Using SIESTA 5.4.2 and WC, the lattice parameter a and bulk modulus were calculated for 12 crystals with the wurtzite structure, as listed in the table below.

```
crystal  a (Å)  bulk modulus (GPa)
SiC      3.091               218.9
InN      3.567               121.9
ZnSe     4.016                61.0
MgS      4.067                55.4
CdS      4.114                69.4
InP      4.176                65.2
InAs     4.326                55.4
GaSb     4.335                50.3
GeSn     4.350                52.6
AlSb     4.366                54.7
MgTe     4.579                37.2
InSb     4.624                43.1
```

Crystals with a higher bulk modulus mostly have a smaller lattice parameter a. It does not hold for CdS and ZnSe. Here the crystal with the higher bulk modulus, CdS (69.4 GPa against 61.0 GPa), is also the one whose lattice parameter a is larger (4.114 Å against 4.016 Å). InP and MgS are a further exception. InP has the higher bulk modulus (65.2 GPa against 55.4 GPa), yet its lattice parameter a is larger (4.176 Å against 4.067 Å). Looking at the lattice parameter a, SiC is at the low end of the table with 3.091 Å and InSb at the high end with 4.624 Å. On average, the lattice parameter a comes to 4.442 Å for the 3 crystals that contain antimony and to 4.032 Å for the remaining ones. In the series InN 3.567 Å, InP 4.176 Å, InAs 4.326 Å, InSb 4.624 Å, only one element changes, moving down its group, and the lattice parameter a goes up at every step.